Calculated band gaps of crystals of space group C2 that contain nitrogen

For 11 crystals of space group C2 that contain nitrogen, the band gaps below were computed with PBEsol using CP2K 2026.2. Structures: relaxed with PBE before these calculations. The mean atomic mass follows directly from the formula.

| crystal | mean atomic mass (u) | band gap (eV) |
|---|---|---|
| Zr2Hf4C5N | 80.9 | 0.00 |
| ScAlN2 | 25.0 | 0.86 |
| YSc2Ga2InN6 | 43.1 | 1.64 |
| Y2Sc4AlGa3In2N12 | 41.3 | 1.73 |
| YSc2AlGaInN6 | 39.5 | 1.62 |
| YSc3Al2N6 | 30.1 | 0.43 |
| Y2Sc4Al3GaIn2N12 | 37.8 | 1.56 |
| YSc2Al2InN6 | 36.0 | 1.42 |
| YScN2 | 40.5 | 0.00 |
| Y2Sc3AlN6 | 35.3 | 0.42 |
| ZrHf2CN2 | 81.4 | 0.00 |

The 5 crystals that contain indium average 1.59 eV in band gap, the others 0.28 eV. The mean atomic mass does not follow the band gap in any clear way here.